## Comparison of point defects in crystals that contain carbon by density of states near the Fermi level and maximum shift of a host atom

We calculated the density of states near the Fermi level and maximum shift of a host atom for 9 point defects in crystals that contain carbon using PBE in GPAW 26.7.0, and the results are gathered in the table.

\begin{tabular}{lrrrr}
\hline
crystal & crystal structure & defect & DOS within 0.4 eV of the Fermi level (states/eV per atom) & max. shift of a host atom (Å) \\
\hline
Si4GeC3 & P-43m & Si interstitial, cell of 33 atoms & 0.08 & 1.6 \\
Si6Ge5C & P3m1 & C interstitial, cell of 37 atoms & 0.12 & 0.4 \\
Si4GeSn2C5 & P3m1 & C vacancy (site 2 of 5), cell of 35 atoms & 0.15 & 1.3 \\
Ge5C & P-62m & C vacancy, cell of 35 atoms & 0.18 & 0.3 \\
Si2GeC & P3m1 & Ge-on-Si antisite (site 5 of 6), cell of 36 atoms & 0.18 & 0.4 \\
Si2C & P3m1 & C vacancy (site 2 of 2), cell of 23 atoms & 0.29 & 0.2 \\
TiNbC2 & R-3m & Ti-on-Nb antisite, cell of 28 atoms & 0.30 & 0.0 \\
NbSiC2 & R3m & C vacancy (3-fold site), cell of 27 atoms & 0.41 & 0.4 \\
Ti2AlC & P6\_3/mmc & Al-on-C antisite, cell of 32 atoms & 0.49 & 0.3 \\
\hline
\end{tabular}

At 0.49 states/eV per atom, the Al-on-C antisite in Ti2AlC tops the table in density of states near the Fermi level, while the Si interstitial in Si4GeC3 sits at the bottom with 0.08 states/eV per atom. As a rough rule in this set, the larger the maximum shift of a host atom, the lower the density of states near the Fermi level, with some pairs breaking the pattern. A case that breaks the pattern is the C vacancy in NbSiC2. Its maximum shift of a host atom of 0.4 Å is larger than the 0.3 Å of the C vacancy in Ge5C, and yet its density of states near the Fermi level, at 0.41 states/eV per atom, is higher than the 0.18 states/eV per atom of the C vacancy in Ge5C. For the 5 entries that contain germanium, the density of states near the Fermi level averages 0.14 states/eV per atom. For all other entries the average is 0.37 states/eV per atom.